This table holds the volume per atom and formation energy of 10 crystals that contain scandium. The numbers come from PBE calculations run in CP2K 2026.2.

```
crystal              volume per atom (Å³)  formation energy (eV/atom)
LaSc2 (cubic Laves)                 30.84                        0.26
Sc2PdPtBi2 (R3m)                    23.37                       -0.86
ScAu2 (I4/mmm)                      18.59                       -0.85
Cs2ScTa2O8 (P4/mmm)                 17.30                       -2.37
Sc2Ru2SiGe (Pmn2_1)                 16.62                       -0.78
YSc2In3N6 (C2/m)                    12.98                       -0.75
ScZr2C3 (I4/mmm)                    12.88                       -0.72
YScAlInO6 (R3)                      12.12                       -2.82
YSc4Al2InN8 (Pm)                    11.45                       -1.37
ScTiH4 (R-3m)                        8.00                       -0.59
```

The volume per atom does not tell you much about the formation energy here. We see no clear trend. The formation energy is highest for LaSc2 (0.26 eV/atom) and lowest for YScAlInO6 (-2.82 eV/atom). Group the crystals by whether they contain indium. The 3 that do have a mean formation energy of -1.65 eV/atom. Those that do not have a mean of -0.84 eV/atom.